### Table of ionisation energy, band gap and electron affinity for films with (010) faces

I used VASP with LAK to calculate the ionisation energy, band gap and electron affinity for 7 films with (010) faces. The table gives the values I obtained. Before these calculations, I had relaxed the crystal structures with PBEsol.

```
crystal,crystal structure,film,ionisation energy (eV),band gap (eV),electron affinity (eV)
SnSiO4(010),Cmmm,9.7 Å,7.3,1.974,5.32
AgBi2S3Cl(010),P2_1/m,4.0 Å,5.6,1.907,3.68
AgPS3(010),C2/m,10.1 Å,5.6,1.861,3.73
AlIn2P3(010),Imm2,18.2 Å,5.7,1.842,3.86
BaPCl(010),Cc,4.7 Å,3.9,1.746,2.18
Si5Sn(010),Imm2,"5.9 Å, H-capped",4.6,1.600,2.95
Ge2Sb2Te5(010),Cm,6.0 Å,4.2,0.399,3.76
```

Of all the crystals in the table, SnSiO4(010) has the largest electron affinity (5.32 eV) and BaPCl(010) the smallest (2.18 eV). When I compared the electron affinity with the ionisation energy, a larger electron affinity was most of the time linked to a higher ionisation energy.

For Ge2Sb2Te5(010) and AgBi2S3Cl(010), the relation is reversed. The electron affinity of Ge2Sb2Te5(010) is larger (3.76 eV against 3.68 eV), but its ionisation energy is lower (4.2 eV against 5.6 eV). Although the electron affinity of AgPS3(010) (3.73 eV) hardly differs from that of Ge2Sb2Te5(010) (3.76 eV), the ionisation energy is 5.6 eV in one case and 4.2 eV in the other.